### Calculated electron affinity and minimum direct gap of films with (010) faces that contain antimony

This table collects the electron affinity and minimum direct gap of 13 films with (010) faces that contain antimony. The values come from HSE06@PBE calculations carried out in GPAW 26.7.0. All structures had been relaxed with PBEsol before these calculations.

| crystal | crystal structure | film | electron affinity (eV) | minimum direct gap (eV) |
|---|---|---|---|---|
| Al2In3SbP4(010) | Cm | 6.2 Å | 4.545 | 1.289 |
| Al6SbAsP4(010) | Cm | 17.9 Å | 4.248 | 1.740 |
| NaLiSb2Se4(010) | Cm | 5.7 Å | 4.110 | 1.074 |
| Al2InSbAs2(010) | Imm2 | 8.5 Å | 3.871 | 1.492 |
| Al2GaSbP2(010) | – | 12 Å, Sb at the surface | 3.845 | 1.055 |
| AlGa2Sb3(010) | Imm2 | 19.5 Å | 3.809 | 1.508 |
| Ga3SbAs2(010) | Cc | 10.7 Å | 3.652 | 1.398 |
| Ga4Sb2AsP(010) | Cm | 4.1 Å | 3.505 | 2.121 |
| Al2Ga2SbAsP2(010) | Cm | 4.0 Å | 3.456 | 2.529 |
| Al3SbAsP(010) | Cm | 4.1 Å | 3.433 | 2.635 |
| BiSbTe2Se(010) | Cm | 4.2 Å | 3.399 | 1.786 |
| Bi3SbTe3S3(010) | Cm | 4.2 Å | 3.189 | 2.476 |
| LaSbO4(010) | Pbcn | 12.9 Å | 2.087 | 4.412 |

The largest minimum direct gap in the table belongs to LaSbO4(010) (4.412 eV), the smallest to Al2GaSbP2(010) (1.055 eV). The electron affinity and the minimum direct gap broadly move in opposite directions across the table. The trend does not hold for Al6SbAsP4(010) against Al2GaSbP2(010). Although Al6SbAsP4(010) has a larger electron affinity, 4.248 eV compared with 3.845 eV, its minimum direct gap of 1.740 eV is larger than the 1.055 eV of Al2GaSbP2(010).